Here are 8 rhodium-doped crystals. Their distance to the site's neighbours and change in volume per atom were calculated with r2SCAN in the unnamed code.

```
crystal	crystal structure	defect	mean distance to neighbours (Å)	change in volume (%)
Ag	fcc	Rh-doped, cell of 27 atoms	2.8679	-0.87
RuSi	P2_13	Rh-doped, cell of 32 atoms	2.6978	0.07
Cu	fcc	Rh-doped, cell of 27 atoms	2.5596	1.11
Au	fcc	Rh-doped, cell of 27 atoms	2.8815	-0.75
Ge	diamond	Rh-doped, cell of 32 atoms	2.3768	-0.41
TiIrO4	Cmmm	Rh-doped, cell of 24 atoms	1.9896	-0.31
WO3	P4/ncc	Rh-doped, cell of 32 atoms	1.8799	-0.96
FeNi3	Cu3Au type	Rh-doped, cell of 32 atoms	2.5158	0.90
```

Here the change in volume per atom and the distance to the site's neighbours look unrelated. The largest distance to the site's neighbours belongs to Rh-doped Au (2.8815 Å) and the smallest to Rh-doped WO3 (1.8799 Å).